## Minimum optical phonon frequency, maximum zone-centre phonon frequency without LO shift and lattice parameter a of crystals of the NiAs type

Calculations with r2SCAN in VASP gave minimum optical phonon frequency, maximum zone-centre phonon frequency without LO shift and lattice parameter a for 13 crystals of the NiAs type. The results are listed below.

| crystal | min. optical phonon at Γ (cm⁻¹) | max. phonon at Γ, no LO shift (cm⁻¹) | a (Å) |
|---|---|---|---|
| PbTe | -27.97 | 107.78 | 4.5444 |
| PtBi | 67.77 | 165.61 | 4.3823 |
| AgSn | 71.38 | 183.49 | 4.3817 |
| CdAu | 79.01 | 169.78 | 4.3414 |
| PbSe | -45.89 | 146.91 | 4.2736 |
| SnSe | -85.94 | 150.55 | 4.1346 |
| NiBi | 93.00 | 209.90 | 4.1207 |
| InAs | 68.40 | 149.04 | 3.9835 |
| TiSn | 121.78 | 261.84 | 3.9187 |
| CoSn | 146.43 | 221.99 | 3.8506 |
| PdSe | 84.53 | 176.82 | 3.8334 |
| TiAs | 190.48 | 270.74 | 3.6739 |
| PdS | 86.27 | 213.42 | 3.6042 |

The lattice parameter a is largest for PbTe (4.5444 Å) and smallest for PdS (3.6042 Å). Sorted by lattice parameter a, the crystals show a mostly falling minimum optical phonon frequency. A crystal with a larger lattice parameter a usually has a lower minimum optical phonon frequency. PtBi does not follow this. Its lattice parameter a is larger than that of SnSe, 4.3823 Å against 4.1346 Å. Yet its minimum optical phonon frequency is higher: 67.77 cm⁻¹ against -85.94 cm⁻¹. The lattice parameter a is almost equal for SnSe (4.1346 Å) and NiBi (4.1207 Å). The minimum optical phonon frequency is not: -85.94 cm⁻¹ for SnSe, 93.00 cm⁻¹ for NiBi.

Phonon frequencies follow. By convention, imaginary frequencies appear with a negative sign. A structure with an imaginary frequency is not stable in this form.